# Crystals of space group P4/mmm that contain platinum: Debye temperature, lattice parameter a and product of resistivity and mean free path

This table gives the Debye temperature, lattice parameter a and product of resistivity and mean free path of 14 crystals of space group P4/mmm that contain platinum. The figures were calculated, using PBEsol within VASP.

| crystal | elastic Debye temperature (K) | a (Å) | resistivity × mean free path (×10⁻¹⁶ Ω m²) |
|---|---|---|---|
| NbPtRu2 | 477.40 | 3.89 | 7.864 |
| NbPtRh2 | 448.46 | 3.91 | 9.984 |
| CoPt | 392.72 | 2.66 | 5.829 |
| NiPt2Os | 367.07 | 3.78 | 5.029 |
| MgNbPt2 | 355.93 | 2.86 | 12.551 |
| MgPt2W | 344.99 | 2.79 | 9.732 |
| Al2NiPt | 342.47 | 2.96 | 8.283 |
| NiPt2Re | 332.60 | 3.79 | 5.067 |
| MgTaPt2 | 328.31 | 2.86 | 11.778 |
| CuPt | 295.82 | 2.73 | 6.594 |
| LiFePt2 | 294.86 | 3.94 | 8.248 |
| InCuPt2 | 287.69 | 4.01 | 15.377 |
| CdPt | 253.49 | 2.95 | 10.745 |
| NbCu2Pt | 198.71 | 3.75 | 6.413 |

We find no clear pattern linking the product of resistivity and mean free path to the Debye temperature in this set. Compare NiPt2Re and MgTaPt2: their Debye temperatures are almost equal, at 332.60 K and 328.31 K, whereas their products of resistivity and mean free path differ markedly, at 5.067 ×10⁻¹⁶ Ω m² and 11.778 ×10⁻¹⁶ Ω m². The product of resistivity and mean free path ranges from 5.029 ×10⁻¹⁶ Ω m² for NiPt2Os up to 15.377 ×10⁻¹⁶ Ω m² for InCuPt2. Of the crystals in the table, 3 contain nickel. Their product of resistivity and mean free path averages 6.126 ×10⁻¹⁶ Ω m², against 9.556 ×10⁻¹⁶ Ω m² for the others.